Worked example: volume per atom, reflectance at 589 nm, band gap and density of crystals of three elements

Using VASP 6.6.1 with SCAN+rVV10, volume per atom, reflectance at 589 nm, band gap and density were computed for 6 crystals of three elements, and these values make up the table below.

| crystal | structure | volume per atom (Å³) | reflectance at 589 nm (%) | band gap (eV) | density (g/cm³) |
|---|---|---|---|---|---|
| CaHF | half-Heusler | 13.244 | 6.5 | 5.09 | 2.5 |
| CaHF | P-43m | 13.284 | 7.1 | 4.09 | 2.5 |
| CaHF | P4_222 | 13.264 | 7.2 | 3.73 | 2.5 |
| CaHF | P4/nmm | 13.287 | 7.1 | 3.02 | 2.5 |
| Li2GaRh | F-43m | 12.812 | 67.5 | 0.00 | 6.0 |
| Li2AlRh | F-43m | 12.925 | 68.4 | 0.00 | 4.6 |

Next, set reflectance at 589 nm against band gap. On the whole, the crystals with a higher reflectance at 589 nm are those with a smaller band gap. Against the tendency, CaHF (P4_222) combines a higher reflectance at 589 nm than CaHF (P4/nmm) (7.2 % against 7.1 %) with a band gap that is larger (3.73 eV against 3.02 eV). The reflectance at 589 nm ranges from 6.5 % for CaHF (half-Heusler) up to 68.4 % for Li2AlRh.